We calculated band gap and formation energy for 17 crystals of space group Ama2 with PBE in Quantum ESPRESSO, and the results are collected in the table below.

```
crystal,band gap (eV),formation energy (eV/atom)
HfNbN2,0.00,-1.399
GaInAg2S4,0.00,-0.401
MnFeNiPd,0.00,-0.011
NbV2Zn,0.00,0.055
Mn2FeSn,0.00,0.109
TiW3,0.00,0.047
W3Mo,0.00,0.084
ReW2Mo,0.00,0.016
Ta3CN2,0.00,-0.902
In2CdTe2Se2,0.19,-0.455
BaMgSe2O7,0.38,-1.483
Zn4TeSe2S,1.07,-0.641
SnPb2S4,1.73,-0.448
Al2GaInN4,1.88,-0.748
Ba2SnS4,2.43,-1.455
Sr2SnS4,2.44,-1.410
Al2GaBN4,3.00,-0.928
```

Of all the crystals listed, Mn2FeSn has the highest formation energy (0.109 eV/atom) and BaMgSe2O7 the lowest (−1.483 eV/atom). Sorting by band gap mostly sorts by formation energy in reverse: crystals with a larger band gap generally show a lower formation energy. SnPb2S4 and HfNbN2 are a case where it does not hold. SnPb2S4 has 1.73 eV for band gap and HfNbN2 has 0.00 eV, yet the formation energy of SnPb2S4 is higher, at −0.448 eV/atom against −1.399 eV/atom. Al2GaBN4 and BaMgSe2O7 do not follow the trend either. The band gap of Al2GaBN4 is larger (3.00 eV versus 0.38 eV), while its formation energy is higher (−0.928 eV/atom versus −1.483 eV/atom for BaMgSe2O7). Crystals that contain tungsten (3 of them) average 0.049 eV/atom in formation energy, compared with −0.723 eV/atom for the remainder.